## Ionisation energy, electron affinity and band gap of films with (001) faces that contain oxygen

LDA calculations with CP2K were performed for 9 films with (001) faces that contain oxygen, and the resulting ionisation energy, electron affinity and band gap are given in the table. The crystal structures were not relaxed in these calculations but taken from a prior relaxation with PBE.

<table>
<tr><th>crystal</th><th>crystal structure</th><th>film</th><th>ionisation energy (eV)</th><th>electron affinity (eV)</th><th>band gap (eV)</th></tr>
<tr><td>PbSeO3(001)</td><td>P2_1/m</td><td>6.4 Å</td><td>6.15</td><td>2.59</td><td>3.6</td></tr>
<tr><td>ZrO2(001)</td><td>I4_1/amd</td><td>13.5 Å</td><td>6.26</td><td>3.35</td><td>2.9</td></tr>
<tr><td>TiO2(001)</td><td>I4_1/amd</td><td>19.4 Å</td><td>6.50</td><td>5.24</td><td>1.3</td></tr>
<tr><td>ZrTiO4(001)</td><td>P2/c</td><td>5.2 Å</td><td>6.53</td><td>3.68</td><td>2.9</td></tr>
<tr><td>NaVO3(001)</td><td>C2/c</td><td>8.4 Å</td><td>6.75</td><td>3.92</td><td>2.8</td></tr>
<tr><td>GaInO3(001)</td><td>C2/m</td><td>17.9 Å</td><td>6.87</td><td>6.52</td><td>0.4</td></tr>
<tr><td>ScGaO3(001)</td><td>C2/m</td><td>5.9 Å</td><td>7.00</td><td>4.55</td><td>2.4</td></tr>
<tr><td>KIO4(001)</td><td>I4_1/a</td><td>6.5 Å</td><td>7.84</td><td>5.08</td><td>2.8</td></tr>
<tr><td>MgTiO3(001)</td><td>C2/m</td><td>11.8 Å</td><td>8.38</td><td>6.10</td><td>2.3</td></tr>
</table>

Crystals with a larger band gap tend to show a smaller electron affinity. This tendency is not followed by KIO4(001) and ScGaO3(001). Although the band gap of KIO4(001) is larger (2.8 eV against 2.4 eV), its electron affinity of 5.08 eV is larger than the 4.55 eV of ScGaO3(001). With 3.6 eV, the band gap of PbSeO3(001) is the largest in the set. The smallest band gap, 0.4 eV, is calculated for GaInO3(001).